## A table of band gap and electron affinity for sheets that contain phosphorus

The table below lists the band gap and electron affinity of 12 sheets that contain phosphorus, all calculated with PBE in GPAW 26.7.0. Before these calculations, the crystal structures had been relaxed with PBEsol.

| crystal | band gap (eV) | electron affinity (eV) |
|---|---|---|
| Ge5P6C | 0.766 | 4.775 |
| ZrHfP2Cl2 | 1.197 | 4.623 |
| BePTe3 | 0.357 | 4.447 |
| ZrHfP2ICl | 1.113 | 4.446 |
| ZrHfP2I2 | 1.167 | 4.335 |
| SiGe10P12C | 1.336 | 4.201 |
| AlFeP2S6 | 0.249 | 4.168 |
| HgPSeS2 | 1.779 | 4.138 |
| BePS3 | 2.068 | 3.928 |
| AlGaP2S6 | 1.458 | 3.667 |
| SiGe5P6 | 1.916 | 3.573 |
| BePO3 | 3.193 | 3.374 |

Next, compare band gap and electron affinity. In this table, a larger band gap usually goes along with a smaller electron affinity. Not every pair follows it. Compare ZrHfP2Cl2 and AlFeP2S6: the band gap of ZrHfP2Cl2 is 1.197 eV, that of AlFeP2S6 is 0.249 eV, but for the electron affinity we find 4.623 eV for ZrHfP2Cl2 and 4.168 eV for AlFeP2S6, so the electron affinity of ZrHfP2Cl2 is larger. Among these crystals, BePO3 has the largest band gap (3.193 eV). The smallest value, 0.249 eV, is found for AlFeP2S6.